## Results for crystals of space group C2/m: Young's modulus, band gap and volume per atom

Unnamed-code calculations at the PBE level provide the Young's modulus, band gap and volume per atom listed here for 14 crystals of space group C2/m.

| crystal | Young's modulus (GPa) | band gap (eV) | volume per atom (Å³) |
|---|---|---|---|
| Zr8CN7 | 383 | 0.0 | 12.246 |
| Ta7NbC8 | 529 | 0.0 | 11.216 |
| Ba4NbSbS8 | 61 | 0.0 | 28.132 |
| Nb2Se5 | 25 | 0.0 | 35.401 |
| BaAu2PbO4 | 45 | 0.0 | 20.224 |
| Ti2SiGe | 141 | 0.0 | 15.443 |
| Sc8P3I3 | 62 | 0.0 | 23.788 |
| MnGa2FeF10 | 89 | 0.7 | 13.480 |
| AlGa2In3N6 | 246 | 0.7 | 11.153 |
| Al2GaIn3N6 | 280 | 1.1 | 10.935 |
| GeO2 | 162 | 1.3 | 11.302 |
| ScGaInN3 | 233 | 1.7 | 11.451 |
| AlGaO3 | 211 | 3.1 | 10.397 |
| ZrO2 | 127 | 4.4 | 15.079 |

Young's modulus ranges from 25 GPa for Nb2Se5 to 529 GPa for Ta7NbC8. Volume per atom and Young's modulus tend to move in opposite directions here: a higher Young's modulus mostly comes with a smaller volume per atom.

Zr8CN7 and AlGaO3 go against this tendency. The Young's modulus of Zr8CN7 is higher (383 GPa against 211 GPa), but its volume per atom is larger (12.246 Å³ against 10.397 Å³). Young's modulus averages 286 GPa among the 4 crystals that contain nitrogen and 145 GPa among the others.